# Crystals that contain vanadium: calculated mean nearest-neighbour distance and net spin moment per atom

The mean nearest-neighbour distance and net spin moment per atom of 14 crystals that contain vanadium have been calculated with PBEsol, using VASP 6.6.1. The results are collected in the following table. It should be kept in mind that the mean atomic mass is given by the formula alone.

```
crystal    structure  mean nearest-neighbour distance (Å)  net moment per atom (μB)  mean atomic mass (u)
VMn3Cu2O8       R-3m                               1.9424                      0.66                 33.63
TaVCo6          Cmmm                               2.4545                      0.51                 73.19
LaVO3           Pnma                               2.0646                      0.40                 47.57
NbV3O8          Cmmm                               1.9323                      0.33                 31.14
VMoSn2O8        Imm2                               1.9884                      0.25                 42.69
TiTa2VO8        P2/m                               1.9721                      0.21                 49.06
CaVO3           Cmcm                               1.8849                      0.20                 27.80
HfVO4         Pmn2_1                               1.9023                      0.17                 48.90
Ba2VSbO6      P4/mmm                               2.1701                      0.14                 54.34
ZrTi2VN4        P2/m                               2.1103                      0.07                 36.74
VSi5SnC5          Cm                               1.9411                      0.04                 30.84
YVAs2         P4/mmm                               2.7155                      0.00                 72.42
TiVO3            R3c                               1.9636                      0.00                 29.36
VPO3             R3m                               1.7273                      0.00                 25.98
```

The mean nearest-neighbour distance ranges from 1.7273 Å for VPO3 to 2.7155 Å for YVAs2. A tendency is seen for the mean atomic mass to rise with the mean nearest-neighbour distance: a larger mean nearest-neighbour distance mostly goes with a higher mean atomic mass. Against the trend, a larger mean nearest-neighbour distance is found for TiVO3 than for HfVO4 (1.9636 Å and 1.9023 Å), whereas the mean atomic mass of TiVO3 is lower: 29.36 u, compared with 48.90 u.